### Crystals of space group P1 that contain selenium compared by lattice parameter b and mean nearest-neighbour distance

The rows hold 12 crystals of space group P1 that contain selenium. Their lattice parameter b and mean nearest-neighbour distance are calculated values, obtained with HSE06 in the unnamed code. The mean atomic mass is not a calculated result. It follows from the formula.

| crystal | mean atomic mass (u) | b (Å) | mean nearest-neighbour distance (Å) |
|---|---|---|---|
| AlGaCu2SeS3 | 49.9 | 5.435 | 2.30 |
| AlInCu2SeS3 | 55.5 | 5.514 | 2.33 |
| Ge3Se4O2 | 62.9 | 6.032 | 2.04 |
| AlTlCu2SeS3 | 66.7 | 5.550 | 2.34 |
| ZnBeTeSe | 70.2 | 6.923 | 2.37 |
| ZnCu2GeTeSe3 | 78.7 | 5.757 | 2.44 |
| Ga2CuAgTeSe3 | 84.4 | 5.954 | 2.48 |
| ZnCu2GeTe2Se2 | 84.8 | 5.851 | 2.47 |
| ZnCu2GeTe3Se | 90.9 | 5.960 | 2.50 |
| Zn2HgSe3 | 94.7 | 7.213 | 2.48 |
| GaInAg2TeSe3 | 95.6 | 6.233 | 2.54 |
| Ga2CuAgTe3Se | 96.6 | 6.136 | 2.54 |

Sort the rows by lattice parameter b, and the mean atomic mass mostly rises along with it. Exceptions exist. Take ZnBeTeSe: its lattice parameter b, 6.923 Å, is larger than that of ZnCu2GeTe3Se, 5.960 Å. Yet its mean atomic mass, 70.2 u, is lower than that of ZnCu2GeTe3Se, 90.9 u.